Results for films with (11-20) faces: electron affinity, ionisation energy and minimum direct gap

This table summarises the electron affinity, ionisation energy and minimum direct gap of 13 films with (11-20) faces. Each value comes from an optB88-vdW calculation run in CP2K. These calculations start from structures that had already been relaxed with r2SCAN.

| crystal | crystal structure | film | electron affinity (eV) | ionisation energy (eV) | minimum direct gap (eV) |
|---|---|---|---|---|---|
| SrBi2O6(11-20) | P-31m | 8.4 Å | 6.47 | 7.198 | 0.732 |
| Al3In2P5(11-20) | R3m | 6.0 Å | 4.97 | 5.680 | 0.732 |
| GaInAs2(11-20) | R3m | 6.2 Å | 4.72 | 5.127 | 0.719 |
| ZnHgSeS(11-20) | P3m1 | 8.1 Å | 4.68 | 6.042 | 1.362 |
| GaCuO2(11-20) | R-3m | 5.9 Å | 4.42 | 5.035 | 0.615 |
| TaSiC2(11-20) | R3m | 6.4 Å | 4.32 | 4.549 | 0.448 |
| Pb2TeS(11-20) | R-3m | 10.9 Å | 4.28 | 4.484 | 0.343 |
| InBP2(11-20) | R3m | 5.4 Å | 4.27 | 4.428 | 0.406 |
| Al2GaAsP2(11-20) | P3m1 | 3.9 Å | 3.84 | 5.986 | 2.263 |
| ZnCd4Te5(11-20) | R3m | 6.8 Å | 3.77 | 5.386 | 1.611 |
| Sc3AlN4(11-20) | R-3m | 7.7 Å | 3.38 | 3.676 | 0.297 |
| BaAgAs(11-20) | P6_3/mmc | 4.5 Å | 2.84 | 3.580 | 0.740 |
| Cs2O(11-20) | R-3m | 6.2 Å | 1.93 | 2.642 | 0.723 |

In terms of electron affinity, the extremes are SrBi2O6(11-20) (6.47 eV) and Cs2O(11-20) (1.93 eV). There is a broad tendency for a larger electron affinity to go with a higher ionisation energy. GaCuO2(11-20) and Al2GaAsP2(11-20) go against this tendency. GaCuO2(11-20) has the larger electron affinity (4.42 eV against 3.84 eV), yet its ionisation energy is lower (5.035 eV against 5.986 eV). TaSiC2(11-20) and ZnCd4Te5(11-20) provide a further counter-example. The electron affinity is larger for TaSiC2(11-20) than for ZnCd4Te5(11-20), at 4.32 eV and 3.77 eV respectively, whereas the ionisation energy of TaSiC2(11-20) (4.549 eV) is lower than that of ZnCd4Te5(11-20) (5.386 eV).